## Crystals that contain iron and their calculated formation energy, volume per atom and density

The formation energy, volume per atom and density of the 10 crystals that contain iron in the following table are calculated values, obtained with PBEsol as implemented in VASP 6.6.1.

```
crystal      structure  formation energy (eV/atom)  volume per atom (Å³)  density (g/cm³)
Fe7Ni            P-6m2                       0.008                 9.950              9.4
Ti2AlFeO6          R-3                      −2.629                10.287              4.4
TiFe2Co2Ni7      P-4m2                      −0.169                10.799              8.8
Mn2Fe2Co          I4mm                       0.073                10.913              8.5
VFeSi2            P2_1                      −0.528                11.818              5.7
Fe5Co2NiPd2       Amm2                       0.046                11.917              9.3
CaLu2FeO6          R-3                      −2.814                11.948              7.5
SrLiFeO3          P2/m                      −1.993                12.742              4.3
FeCo8Se8         Fm-3m                      −0.328                15.272              7.4
KFeSe2            C2/c                      −0.699                25.659              4.1
```

In general, a higher density goes along with a higher formation energy in this set. The tendency does not hold for every pair. CaLu2FeO6 has the higher density (7.5 g/cm³ against 4.1 g/cm³ for KFeSe2), yet its formation energy of −2.814 eV/atom is lower than that of KFeSe2, at −0.699 eV/atom. Fe7Ni and Mn2Fe2Co likewise depart from the tendency, since Fe7Ni has the higher density (9.4 g/cm³ versus 8.5 g/cm³) while its formation energy of 0.008 eV/atom is lower than the 0.073 eV/atom found for Mn2Fe2Co.